# Table of crystals that contain iron with net spin moments per atom

We calculated the net spin moments per atom of 14 crystals that contain iron. The method was PBEsol. The calculations ran in FLEUR. The atomic positions and cells had already been relaxed with PBE. Unlike the other values, the mean atomic mass is fixed by the formula. Calculations of this kind do not show whether all of these crystals can be made. Some of them exist only on paper.

```
crystal             mean atomic mass (u)  net moment per atom (μB)
Fe2NiPt3 (P2/m)                    125.9                      1.30
LaFePtSn2 (I-4m2)                  125.5                      0.52
Fe2Co3Au3 (P-4m2)                  109.9                      1.37
AlInFe2Cu2 (P-6m2)                  63.4                      0.76
TiFe6Ge6 (P6/mmm)                   63.0                      0.81
Fe2Ni5Cu3 (P4/mmm)                  59.6                      0.79
FeCo3 (P-3m1)                       58.2                      1.81
FeCo (WC type)                      57.4                      2.03
FeNi (P4/mmm)                       57.3                      1.62
Fe3Ni (Cu3Au type)                  56.6                      2.04
ZnFe3C (Pm-3m)                      49.0                      0.82
La2AlFeO6 (R-3)                     45.7                      0.50
Sr2MnFeO6 (Fm-3m)                   38.2                      0.69
FeB (Pnma)                          33.3                      0.58
```

Sort the crystals by net spin moment per atom. The mean atomic mass then follows no clear trend. The largest net spin moment per atom in the table belongs to Fe3Ni, at 2.04 μB. The smallest belongs to La2AlFeO6, at 0.50 μB.